# Results for crystals that contain tungsten: maximum atomic spin moment, formation energy and volume per atom

Calculations with PBE in VASP 6.6.1 provided the maximum atomic spin moment, formation energy and volume per atom of 8 crystals that contain tungsten, which are listed in the table below.

| crystal | max. spin moment of an atom (μB) | formation energy (eV/atom) | volume per atom (Å³) |
|---|---|---|---|
| Ni4W5Sb4 (I4/m) | 0.0 | 0.324 | 16.73 |
| VWSb2 (P-6m2) | 0.4 | 0.358 | 19.52 |
| HfTi2WO8 (Pmmm) | 0.5 | -2.777 | 11.51 |
| Ca2NiWO6 (I4/m) | 1.6 | -2.299 | 11.80 |
| V2WMoO8 (P1) | 1.6 | -2.011 | 10.27 |
| FeCo2W3C (Fd-3m) | 1.9 | -0.026 | 12.17 |
| Au6Pt6WMo3 (I4mm) | 2.3 | 0.234 | 16.71 |
| Co2WTeO8 (P2) | 2.6 | -1.281 | 11.20 |

The volume per atom ranges from 10.27 Å³ for V2WMoO8 to 19.52 Å³ for VWSb2. For most pairs of crystals, the one with the higher formation energy also has the larger volume per atom. The trend does not hold for V2WMoO8 and HfTi2WO8. Although the formation energy of V2WMoO8 is higher, at -2.011 eV/atom compared with -2.777 eV/atom, its volume per atom is smaller: 10.27 Å³ against 11.51 Å³.